**Crystals that contain selenium: volume per atom and formation energy**

Below are 10 crystals that contain selenium. Their volume per atom and formation energy come from calculations with rev-vdW-DF2 in VASP 6.6.1.

| crystal | volume per atom (Å³) | formation energy (eV/atom) |
|---|---|---|
| VWSeS3 (P3m1) | 18.1 | -0.896 |
| InGe2SbSe5 (R3m) | 25.3 | -0.306 |
| CdSnSe2 (P4mm) | 27.2 | -0.247 |
| Bi3SbTe2Se2S2 (Cm) | 29.6 | -0.338 |
| Bi2TeSe2 (C2/m) | 31.0 | -0.341 |
| SnBi2Te2Se2 (R3m) | 31.2 | -0.309 |
| Pb2TeSe (P4/mmm) | 32.1 | -0.452 |
| Bi2TeSe (P3m1) | 32.3 | -0.253 |
| Pb2TeSe (Pmc2_1) | 32.3 | -0.452 |
| In4Sb4Se3S (Cm) | 32.6 | -0.300 |

Of all the crystals, CdSnSe2 has the highest formation energy (-0.247 eV/atom). VWSeS3 has the lowest formation energy (-0.896 eV/atom). In this table, the volume per atom and the formation energy do not seem to be related. Of the crystals in the table, 3 contain sulfur. On average, their formation energy is -0.511 eV/atom. For the remaining ones it is -0.337 eV/atom.